Defect formation energy and density of states near the Fermi level computed for point defects in crystals that contain titanium

For 13 point defects in crystals that contain titanium, the table reports the defect formation energy and density of states near the Fermi level, computed at the PBEsol level in VASP 6.6.1.

```
crystal     crystal structure                                                    defect  defect formation energy (eV)  DOS within 0.4 eV of the Fermi level (states/eV per atom)
ZrHfTiN3                 P3m1                       Hf-on-Ti antisite, cell of 24 atoms                          -0.1                                                       0.33
Zr2HfTiN4                Pmm2                       Zr-on-Hf antisite, cell of 32 atoms                           0.1                                                       0.34
Ti2TaNbSi8                 Cm                Si vacancy (site 4 of 6), cell of 23 atoms                           0.6                                                       0.29
Ti3NbCN3                  R3m                               C vacancy, cell of 31 atoms                           1.0                                                       0.41
Hf2TiC2N                 I4mm       C vacancy (next to 5 Hf and 1 Ti), cell of 29 atoms                           1.2                                                       0.25
Ti2TaWN2                 P4mm  N vacancy (next to 4 Ta, 1 Ti and 1 W), cell of 23 atoms                           2.1                                                       0.75
TiAl2                    Cmcm                              Ti vacancy, cell of 35 atoms                           2.2                                                       0.69
Hf2TiNiSi8                 Pm                         Hf interstitial, cell of 25 atoms                           2.4                                                       0.39
Ti2N                 P4_2/mnm                          N interstitial, cell of 25 atoms                           2.7                                                       0.46
TiTaSi4                  F222                              Ti vacancy, cell of 35 atoms                           4.0                                                       0.30
TiSe                     Pnma                              Se vacancy, cell of 31 atoms                           4.1                                                       0.67
HfTiN                    Cmmm       N vacancy (next to 2 Hf and 4 Ti), cell of 23 atoms                           4.5                                                       0.58
HfTi2CN2                 Imm2                              Hf vacancy, cell of 29 atoms                           5.3                                                       0.27
```

Within the present data, the defect formation energy gives little indication of the density of states near the Fermi level.

The defects are neutral, and their energies are for atoms exchanged with the pure elements.